Table of bulk modulus, elastic constant C44 and volume per atom for crystals of space group I-4

This update covers 13 crystals of space group I-4, with the bulk modulus, elastic constant C44 and volume per atom of each calculated with PET-OMat-S in UPET.

| crystal | bulk modulus (GPa) | C44 (GPa) | volume per atom (Å³) |
|---|---|---|---|
| LiAlSn2P4 | 53.42 | 38.6 | 23.392 |
| LiIn2AgTe4 | 27.05 | 14.4 | 34.553 |
| ZrGe5Pb4 | 39.23 | 6.6 | 32.824 |
| Ga2HgTe4 | 25.57 | 21.4 | 33.846 |
| MgZnCd2Se4 | 46.73 | 25.4 | 27.449 |
| Cu2SiSnP4 | 79.94 | 31.3 | 19.744 |
| LiFeAsO4 | 51.67 | 24.1 | 13.864 |
| ZnAgAuGeTe4 | 42.99 | 22.4 | 31.241 |
| NaAl2AgTe4 | 32.65 | 13.4 | 33.234 |
| AlGa4P5 | 76.33 | 62.3 | 20.873 |
| Ge5SnN8 | 163.77 | 116.2 | 12.291 |
| Si9Sn | 79.82 | 65.1 | 21.629 |
| InTlCu2S4 | 59.18 | 34.6 | 22.331 |

The elastic constant C44 is highest for Ge5SnN8 and lowest for ZrGe5Pb4, with values of 116.2 GPa and 6.6 GPa. As a rough rule here, the higher the bulk modulus, the higher the elastic constant C44. Compare ZrGe5Pb4 with Ga2HgTe4. The bulk modulus is higher for ZrGe5Pb4 (39.23 GPa against 25.57 GPa), but the elastic constant C44 of ZrGe5Pb4 is lower (6.6 GPa against 21.4 GPa). Splitting the table, we find a mean elastic constant C44 of 62.8 GPa for the 4 crystals that contain tin and 25.0 GPa for the others. Not every crystal in this list is known to be makeable, and calculations like these cannot tell us. Some exist only on paper.